The following table contains calculated values of the density and volume per atom for 17 crystals of two elements. The calculations were performed in SIESTA 5.4.2 with vdW-DF-C09. The mean atomic mass is included for reference. It is determined by the formula, not by the calculations.

| crystal | structure | density (g/cm³) | volume per atom (Å³) | mean atomic mass (u) |
|---|---|---|---|---|
| HfN | NiAs type | 13.9 | 11.5 | 96.2 |
| CdAg | P4/mmm | 10.1 | 18.1 | 110.1 |
| LaAg2 | cubic Laves | 8.8 | 22.3 | 118.2 |
| La4Bi3 | I-43d | 8.4 | 33.4 | 168.9 |
| BiAs | R3m | 8.4 | 28.1 | 142.0 |
| LaCu5 | P6/mmm | 8.3 | 15.1 | 76.1 |
| BiSe | P2_1/c | 7.9 | 30.2 | 144.0 |
| Ga4Ni3 | C2/m | 7.6 | 14.3 | 65.0 |
| Sb2Te3 | R-3m | 6.4 | 32.6 | 125.3 |
| GaAs | wurtzite | 5.1 | 23.4 | 72.3 |
| BaSi2 | P6/mmm | 4.3 | 24.9 | 64.5 |
| Si3Ge5 | R3m | 4.2 | 22.3 | 55.9 |
| RbF | rock salt | 4.0 | 21.8 | 52.2 |
| Li3Ga2 | R-3m | 3.5 | 15.0 | 32.1 |
| GeS | wurtzite | 3.5 | 24.9 | 52.3 |
| Si3N4 | P6_3/m | 3.1 | 10.6 | 20.0 |
| AlP | zinc blende | 2.3 | 20.9 | 29.0 |

In general, crystals with a higher mean atomic mass also have a higher density, although the relation is not strict. This does not hold for BiSe and HfN. The mean atomic mass is 144.0 u for BiSe and 96.2 u for HfN, whereas the density is 7.9 g/cm³ for BiSe and 13.9 g/cm³ for HfN, so that the density of BiSe is lower.

Although the atoms of BiSe are heavier, its density is lower than that of HfN. This follows from the larger volume per atom: 30.2 Å³ for BiSe and 11.5 Å³ for HfN. Another case of this kind is found in Sb2Te3 and LaCu5. The mean atomic mass of Sb2Te3, 125.3 u, is higher than that of LaCu5, 76.1 u. Nevertheless, the density of Sb2Te3 (6.4 g/cm³) is lower than that of LaCu5 (8.3 g/cm³). Density is mean atomic mass over volume per atom, so Sb2Te3 can be less dense than LaCu5 while having heavier atoms. Its volume per atom of 32.6 Å³, against 15.1 Å³ for LaCu5, explains the difference. Separating the 3 crystals that contain silicon from the rest gives mean densities of 3.9 g/cm³ and 7.0 g/cm³, respectively.